Computed density of states near the Fermi level and mean nearest-neighbour distance of crystals that contain ruthenium

Below are the density of states near the Fermi level and mean nearest-neighbour distance of 9 crystals that contain ruthenium. All values were calculated with r2SCAN using the unnamed code.

\begin{tabular}{lrrr}
\hline
crystal & structure & DOS within 0.2 eV of the Fermi level (states/eV per atom) & mean nearest-neighbour distance (Å) \\
\hline
PdRuGe & half-Heusler & 0.745 & 2.4898 \\
AlCuIrRu & P4mm & 0.799 & 2.5285 \\
IrRu3 & P-6m2 & 0.737 & 2.6393 \\
ZrRuN2 & P-3m1 & 0.557 & 2.2237 \\
CuAgRu & P3m1 & 0.881 & 2.6257 \\
VRuSi4 & P4/mmm & 0.455 & 2.4852 \\
Al3CoNiRu & P3m1 & 0.435 & 2.4732 \\
AlAgRhRu & F-43m & 1.099 & 2.6564 \\
SrRuO3 & I4/mcm & 0.248 & 2.0988 \\
\hline
\end{tabular}

As a rule, a larger mean nearest-neighbour distance goes with a higher density of states near the Fermi level in this table, though not in every case. Not every pair follows this. For IrRu3, the mean nearest-neighbour distance is larger than for AlCuIrRu (2.6393 Å against 2.5285 Å), but the density of states near the Fermi level is lower (0.737 states/eV per atom against 0.799 states/eV per atom).

It remains open from these calculations whether each crystal can be made. Several of them exist only on paper.